## Density and volume per atom of crystals that contain antimony from calculation

We calculate the density and volume per atom of 12 crystals that contain antimony with PBE+D3, using GPAW, and collect the results in the table below. The column with the mean atomic mass follows from the formula and does not depend on the calculations.

| crystal | density (g/cm³) | mean atomic mass (u) | volume per atom (Å³) |
|---|---|---|---|
| InBSbAs (P3m1) | 5.81 | 80.58 | 23.0 |
| Al3SbP2 (P3m1) | 3.14 | 44.11 | 23.3 |
| Sb2S3 (R-3m) | 4.61 | 67.94 | 24.5 |
| Ga3Sb2P (Imm2) | 5.11 | 80.61 | 26.2 |
| Sb2Se3 (R-3m) | 5.89 | 96.09 | 27.1 |
| Ga4Bi2SbP (I-42m) | 6.22 | 106.20 | 28.3 |
| AlInSbAs (P3m1) | 4.84 | 84.62 | 29.0 |
| AlSb (zinc blende) | 4.18 | 74.37 | 29.5 |
| Al2In2BiSbAs2 (Pmm2) | 5.37 | 95.52 | 29.5 |
| Ga2In2Sb3P (Amm2) | 5.33 | 95.67 | 29.8 |
| InSb (zinc blende) | 5.59 | 118.29 | 35.2 |
| BiSb (zinc blende) | 6.23 | 165.37 | 44.1 |

BiSb has the highest density in the table, 6.23 g/cm³, and Al3SbP2 has the lowest, 3.14 g/cm³. As the density rises, the mean atomic mass tends to rise too. Compare InBSbAs and Ga2In2Sb3P: the density is 5.81 g/cm³ for InBSbAs and 5.33 g/cm³ for Ga2In2Sb3P, while the mean atomic mass is 80.58 u and 95.67 u. So InBSbAs has the higher density but a lower mean atomic mass. Ga2In2Sb3P carries the heavier atoms, yet InBSbAs is the denser crystal. This follows from the space each atom takes: 29.8 Å³ in Ga2In2Sb3P against 23.0 Å³ in InBSbAs. Sb2Se3 and InSb also break the trend: Sb2Se3 has the higher density (5.89 g/cm³ against 5.59 g/cm³), yet its mean atomic mass is lower (96.09 u against 118.29 u). Why is InSb less dense than Sb2Se3 when its atoms weigh more? Its atoms occupy 35.2 Å³ each, while those of Sb2Se3 occupy 27.1 Å³, and this more than makes up for the extra mass. A similar density does not guarantee a similar mean atomic mass: Ga4Bi2SbP and BiSb have 6.22 g/cm³ and 6.23 g/cm³, but 106.20 u and 165.37 u. The results do not show whether all of these crystals can be made. Some are known only from calculations.